Crystals of space group P-6m2: mean nearest-neighbour distance and density

Computed with PBEsol (GPAW): mean nearest-neighbour distance and density for 12 crystals of space group P-6m2. The mean atomic mass column is taken from the formula, not calculated.

```
crystal      mean nearest-neighbour distance (Å)  mean atomic mass (u)  density (g/cm³)
NaMg14Ta                                   3.060                    34             2.57
Y2GaInSe6                                  2.649                    84             5.16
Co2AsI                                     2.468                    80             8.25
NbCo6Si2Ge4                                2.390                    61             8.28
Nb2MoN3                                    2.190                    54             8.65
ScTaInC                                    2.414                    88             9.01
YZrHf2                                     3.131                   134             9.45
AgAu2Sn3                                   2.803                   143            10.57
W3Mo5N8                                    2.146                    71            12.03
Cu3Au3Sn2                                  2.735                   127            12.72
Ta6VSiC4                                   2.278                   101            13.07
TaPt4Ge                                    2.601                   172            18.24
```

Crystals with a higher density mostly have a higher mean atomic mass too. Nb2MoN3 breaks the pattern relative to Y2GaInSe6, with a higher density (8.65 g/cm³ vs 5.16 g/cm³) but a lower mean atomic mass (54 u vs 84 u). Y2GaInSe6 has heavier atoms than Nb2MoN3 but is still less dense. Its atoms take up more room, 26.9 Å³ against 10.4 Å³, and with density being mean atomic mass over volume per atom, that settles it. ScTaInC and W3Mo5N8 go against the trend too. The density is higher for W3Mo5N8 (12.03 g/cm³ against 9.01 g/cm³), but the mean atomic mass of W3Mo5N8 is lower (71 u against 88 u). Density is mean atomic mass over volume per atom. The volume per atom is 16.3 Å³ for ScTaInC and 9.9 Å³ for W3Mo5N8, and that difference is large enough to make ScTaInC less dense despite its heavier atoms. At 18.24 g/cm³, the density of TaPt4Ge is the highest here. The density of NaMg14Ta, 2.57 g/cm³, is the lowest.